Formation energy and mean nearest-neighbour distance across crystals that contain lutetium

For 8 crystals that contain lutetium, the table gives formation energy and mean nearest-neighbour distance. Everything in it was computed with r2SCAN in VASP 6.6.1.

| crystal | structure | formation energy (eV/atom) | mean nearest-neighbour distance (Å) |
|---|---|---|---|
| LuAgSi | P-62m | -0.60 | 2.73 |
| LuCdCuAs2 | P3m1 | -0.70 | 2.60 |
| Lu2GaInSe6 | P-3m1 | -1.04 | 2.73 |
| Lu3InPt3Sn2 | Amm2 | -1.13 | 2.84 |
| LuAl2GaO6 | P4/mmm | -2.60 | 1.97 |
| LuYCl5F | I4mm | -2.81 | 2.42 |
| LuYCl3F3 | Fmm2 | -3.44 | 2.31 |
| LuScAl2O6 | P-3m1 | -3.64 | 1.92 |

Of all the crystals listed, LuAgSi has the highest formation energy and LuScAl2O6 the lowest formation energy: -0.60 eV/atom and -3.64 eV/atom, respectively. Crystals with a larger mean nearest-neighbour distance mostly have a higher formation energy as well, though not in every case. It doesn't hold for Lu3InPt3Sn2 and LuCdCuAs2. With 2.84 Å against 2.60 Å, Lu3InPt3Sn2 has the larger mean nearest-neighbour distance of the two, yet its formation energy (-1.13 eV/atom) is lower than that of LuCdCuAs2 (-0.70 eV/atom).